# Calculated mean nearest-neighbour distance, formation energy and density of crystals that contain gallium

Here we collect the mean nearest-neighbour distance, formation energy and density of 13 crystals that contain gallium. The values come from calculations with LDA, run in VASP. The mean atomic mass is set by the formula of each crystal. The calculations do not affect it.

```
crystal      structure  mean atomic mass (u)  mean nearest-neighbour distance (Å)  formation energy (eV/atom)  density (g/cm³)
GaIn2N3           P3m1                 56.90                                2.028                       -0.33             6.87
GaAgO2            P3m1                 52.40                                1.917                       -1.19             6.86
GaGe2Sn           Pmm2                 83.42                                2.741                        0.14             6.90
Ga2InSbAs2        P3m1                 87.64                                2.509                       -0.19             5.64
Ga2InSb3         I-4m2                103.26                                2.661                       -0.09             5.77
AlGa3In2Sb6         Pm                 99.70                                2.660                       -0.09             5.53
AlGa2InSb4        Ima2                 96.04                                2.657                       -0.10             5.41
AlGa3SbN3         P3m1                 49.99                                2.012                       -0.70             5.71
AlGa5AsP5           Cm                 50.45                                2.297                       -0.27             4.13
AlGa3AsN3         P3m1                 44.14                                1.985                       -0.63             5.59
AlGaInSb3         P3m1                 96.13                                2.663                       -0.10             5.31
LaGa3Ag          I-4m2                 91.19                                2.652                       -0.56             7.87
GaIn2P3             Cc                 65.38                                2.401                       -0.27             4.73
```

The formation energy and the mean nearest-neighbour distance tend to rise together. A higher formation energy usually goes with a larger mean nearest-neighbour distance. AlGa5AsP5 and LaGa3Ag go against this trend. AlGa5AsP5 has the higher formation energy of the two, -0.27 eV/atom against -0.56 eV/atom. Yet its mean nearest-neighbour distance is smaller: 2.297 Å against 2.652 Å.